GPAW 26.7.0 calculations with PBEsol supplied the lattice parameter a and density of the 13 crystals of space group P-43m that contain tin tabulated below. Unlike the other columns, the mean atomic mass requires no calculation beyond the formula.

```
crystal,mean atomic mass (u),a (Å),density (g/cm³)
Cu4SnN4,47.7,4.74,6.67
Sn3C5,52.0,4.67,6.77
Pd4SnN4,66.7,5.02,7.88
Si4GeSn3,67.6,5.88,4.41
Sn5C3,78.7,5.42,6.56
Ge4Sn3C,82.3,5.74,5.79
Zr3Ge4Sn,85.4,6.10,4.99
Ge3Sn4C,88.1,5.84,5.88
Ge3Sn5,101.4,6.22,5.61
SiSn7,107.4,6.39,5.47
Ti4PdPt3Sn4,113.2,6.15,9.71
Ge4SnPb3,128.9,6.26,6.98
Hf4GeSn3,142.8,6.34,7.43
```

Crystals with a larger lattice parameter a tend to have a higher mean atomic mass as well. Si4GeSn3 runs against this tendency: its lattice parameter a of 5.88 Å is larger than that of Ge4Sn3C (5.74 Å), yet its mean atomic mass, 67.6 u, is lower than the 82.3 u of Ge4Sn3C. Also at odds with the tendency is SiSn7 relative to Ge4SnPb3. Its lattice parameter a (6.39 Å) is larger than that of Ge4SnPb3 (6.26 Å), and still its mean atomic mass (107.4 u) is lower than the value for Ge4SnPb3 (128.9 u). The lattice parameter a ranges from 4.67 Å for Sn3C5 to 6.39 Å for SiSn7. A mean lattice parameter a of 6.05 Å holds for the 7 crystals that contain germanium. For the remaining crystals it is 5.40 Å.